# Young's modulus and volume per atom of crystals that contain silicon

For this exercise I calculated the Young's modulus and volume per atom of 9 crystals that contain silicon with PBE, running VASP 6.6.1, and collected the results in the table below.

| crystal | structure | Young's modulus (GPa) | volume per atom (Å³) |
|---|---|---|---|
| TiNiSi2 | P4/mmm | 121.5 | 12.86 |
| HfSiN2 | P4/mmm | 177.4 | 11.21 |
| Si2Te3S | C2 | 26.6 | 32.52 |
| Hf2Si | R-3m | 98.3 | 20.97 |
| Si5Ge2Sn | Pm | 124.9 | 22.85 |
| Nb2Si | antifluorite | 66.5 | 18.49 |
| SiGe2PbO8 | P2 | 206.3 | 10.23 |
| VNiSi | half-Heusler | 190.1 | 13.72 |
| SiGe | Pmna | 131.8 | 21.96 |

No crystal in the table has a volume per atom above that of Si2Te3S (32.52 Å³) or below that of SiGe2PbO8 (10.23 Å³). I see a tendency for Young's modulus and volume per atom to move in opposite directions, with some exceptions. Not every pair fits. The volume per atom of Si5Ge2Sn is larger than that of Nb2Si (22.85 Å³ against 18.49 Å³), although the Young's modulus of Si5Ge2Sn is higher (124.9 GPa against 66.5 GPa).